Listed here are ionisation energy, band gap and electron affinity for 16 films with (100) faces. They were obtained from calculations with GPAW 26.7.0 at the PBE level. The calculations were performed on structures previously relaxed with PBEsol.

```
crystal         crystal structure             film  ionisation energy (eV)  band gap (eV)  electron affinity (eV)
Si5C(100)                   I-4m2  3.6 Å, H-capped                    4.27           1.00                    3.27
AlIn4Sb5(100)                Imm2            9.1 Å                    4.47           0.81                    3.66
Al2Ga3Sb5(100)               Imm2            8.7 Å                    4.49           0.67                    3.81
GaInAs2(100)               Pmn2_1            6.2 Å                    4.92           0.50                    4.42
TeSe(100)                      C2           22.3 Å                    4.93           0.26                    4.67
Ga5As3P2(100)                Imm2            3.9 Å                    5.23           1.74                    3.49
GaIn2P3(100)                I-4m2            4.0 Å                    5.25           1.62                    3.63
In2PN(100)                 Pmn2_1            7.6 Å                    5.25           0.87                    4.38
Cd5SeS4(100)                 Imm2            6.2 Å                    5.83           1.78                    4.04
GaAlN2(100)                Pmn2_1            9.4 Å                    5.87           2.49                    3.38
LiZnPS4(100)                  I-4            5.7 Å                    6.10           2.74                    3.36
SnSiO4(100)                Pmn2_1            8.9 Å                    6.13           0.36                    5.77
Si2CN4(100)                  Aea2            8.3 Å                    6.31           3.56                    2.75
ZrTiO4(100)                Pmn2_1            7.8 Å                    7.32           3.71                    3.61
TiO2(100)                  rutile            6.9 Å                    7.76           2.05                    5.71
AlPO4(100)                    I-4            7.6 Å                    8.09           3.72                    4.37
```

AlPO4(100) has the highest ionisation energy in this set (8.09 eV). The lowest value is that of Si5C(100) (4.27 eV). The ionisation energy and the band gap broadly rise together: a higher ionisation energy usually comes with a larger band gap. SnSiO4(100) and Ga5As3P2(100) do not follow this tendency. SnSiO4(100) has the higher ionisation energy (6.13 eV against 5.23 eV), but its band gap (0.36 eV) is smaller than that of Ga5As3P2(100) (1.74 eV). LiZnPS4(100) (ionisation energy 6.10 eV) and SnSiO4(100) (ionisation energy 6.13 eV) are nearly matched in ionisation energy. Their band gaps, 2.74 eV and 0.36 eV, are not.